Consider the following 7 crystals of space group P-42m. Their lattice parameter a, Young's modulus and density were calculated using SevenNet at the SevenNet-l3i5 level, and the results are given in the table.

| crystal | a (Å) | Young's modulus (GPa) | density (g/cm³) |
|---|---|---|---|
| CdPtPb | 6.6738 | 38.6 | 11.528 |
| Ga2InSbN4 | 4.8107 | 95.1 | 6.322 |
| Zr2HfGeSe8 | 6.5820 | 36.7 | 6.154 |
| Zn4TeSe2S | 5.7873 | 54.4 | 4.973 |
| Si6SnPb | 5.8034 | 68.5 | 4.092 |
| ScAl2GaN4 | 4.5460 | 191.6 | 3.922 |
| Si6SnC | 5.4283 | 95.7 | 3.263 |

As a general tendency, where the lattice parameter a is larger, the Young's modulus is lower. Compare CdPtPb with Zr2HfGeSe8: CdPtPb has the larger lattice parameter a, 6.6738 Å as against 6.5820 Å, and yet its Young's modulus (38.6 GPa) is higher than that of Zr2HfGeSe8 (36.7 GPa). The Young's modulus is highest for ScAl2GaN4 (191.6 GPa) and lowest for Zr2HfGeSe8 (36.7 GPa).